## Results for films that contain aluminium: mean nearest-neighbour distance and minimum direct gap

We calculated mean nearest-neighbour distance and minimum direct gap for 19 films that contain aluminium with PBEsol. VASP was used for all runs. The results are listed below.

```
crystal            crystal structure                   film  mean nearest-neighbour distance (Å)  minimum direct gap (eV)
AlCuO2(100)                   Pna2_1                 10.4 Å                                1.771                    1.557
Sc2AlGa3N6(10-10)               P31m                  9.9 Å                                1.920                    2.003
Al2GaIn2P5(010)                   Cm                  4.0 Å                                2.336                    2.058
Al3Ga2Sb5(100)                  Imm2                  8.7 Å                                2.649                    0.618
Y2ScAlO6(11-20)                P-6m2                  5.3 Å                                1.961                    2.996
AlP(110)                 zinc blende                 17.4 Å                                2.352                    1.474
YAlO3(11-20)                       –  8 Å, O at the surface                                1.929                    3.987
Sc4AlN5(010)                    Immm                  8.9 Å                                2.139                    0.251
CaLiAlF6(11-20)                 P312                  7.5 Å                                1.824                    6.264
Li4TaAlO6(010)                  Amm2                  5.2 Å                                1.850                    3.301
AlGa2In2P5(010)                 Imm2                  6.0 Å                                2.398                    0.648
LaAlTe3(100)                   I-4m2                  4.4 Å                                2.776                    0.479
Al3Sb2As(11-20)                 P3m1                  4.2 Å                                2.517                    1.658
AlGa3InAs5(010)                 Imm2                  8.1 Å                                2.459                    1.039
Al4GaSb4P(11-20)                 R3m                  4.3 Å                                2.525                    1.537
AlGa2Sb3(100)                   Imm2                  4.3 Å                                2.609                    1.285
Al5As4P(100)                   I-4m2                  4.0 Å                                2.372                    2.009
AlAs(110)                zinc blende                  6.0 Å                                2.447                    0.520
Al2O3(11-20)                    R-3c                  7.2 Å                                1.822                    3.226
```

A larger minimum direct gap tends to go with a smaller mean nearest-neighbour distance. This is a tendency, not a strict rule. Compare Al4GaSb4P(11-20) with Sc4AlN5(010). The minimum direct gap is 1.537 eV for Al4GaSb4P(11-20) and 0.251 eV for Sc4AlN5(010). The mean nearest-neighbour distance is 2.525 Å for Al4GaSb4P(11-20) and 2.139 Å for Sc4AlN5(010), so Al4GaSb4P(11-20) has the larger mean nearest-neighbour distance despite its larger minimum direct gap. Y2ScAlO6(11-20) and AlCuO2(100) also break the trend. The minimum direct gap is larger for Y2ScAlO6(11-20): 2.996 eV against 1.557 eV. The mean nearest-neighbour distance of Y2ScAlO6(11-20) is nevertheless larger than that of AlCuO2(100), at 1.961 Å against 1.771 Å. LaAlTe3(100) and AlCuO2(100) mark the two ends of the mean nearest-neighbour distance range. The value is 2.776 Å for LaAlTe3(100) and 1.771 Å for AlCuO2(100).